Minimum optical phonon frequency, maximum zone-centre phonon frequency without LO shift and elastic constant C44 of crystals that contain germanium

Each row of the table is one of 8 crystals that contain germanium. The columns give the minimum optical phonon frequency, maximum zone-centre phonon frequency without LO shift and elastic constant C44 from CHGNet 0.3.0 calculations. The chgnet package was used for all of them.

<table>
<tr><th>crystal</th><th>structure</th><th>min. optical phonon at Γ (cm⁻¹)</th><th>max. phonon at Γ, no LO shift (cm⁻¹)</th><th>C44 (GPa)</th></tr>
<tr><td>CsGeCl3</td><td>cubic perovskite</td><td>-126.3</td><td>90.37</td><td>6.4</td></tr>
<tr><td>CsGeBr3</td><td>cubic perovskite</td><td>-122.2</td><td>68.48</td><td>6.4</td></tr>
<tr><td>Ti3GeS4O</td><td>P-6m2</td><td>-37.9</td><td>915.04</td><td>22.4</td></tr>
<tr><td>Ca2VGeO6</td><td>P4/mmm</td><td>-53.8</td><td>668.18</td><td>78.4</td></tr>
<tr><td>Ca2TiGeO6</td><td>P4/mmm</td><td>-29.8</td><td>784.08</td><td>94.0</td></tr>
<tr><td>GeO2</td><td>P4_2/mnm</td><td>148.0</td><td>766.57</td><td>112.0</td></tr>
<tr><td>GeO2</td><td>rutile</td><td>148.0</td><td>766.34</td><td>112.0</td></tr>
<tr><td>HfGeO4</td><td>R-3m</td><td>20.2</td><td>639.49</td><td>155.8</td></tr>
</table>

The minimum optical phonon frequency and the elastic constant C44 tend to go together. A higher minimum optical phonon frequency mostly comes with a higher elastic constant C44. Compare GeO2 (P4_2/mnm) with HfGeO4. The minimum optical phonon frequency of GeO2 (P4_2/mnm) is higher, 148.0 cm⁻¹ against 20.2 cm⁻¹. But the elastic constant C44 of GeO2 (P4_2/mnm) is lower, 112.0 GPa against 155.8 GPa. The table lists negative phonon frequencies. By convention, a negative value here marks an imaginary frequency. The structure in this form is therefore not stable. Keep one limit in mind. Such calculations cannot show that every crystal here can be made. Some have only been described on paper.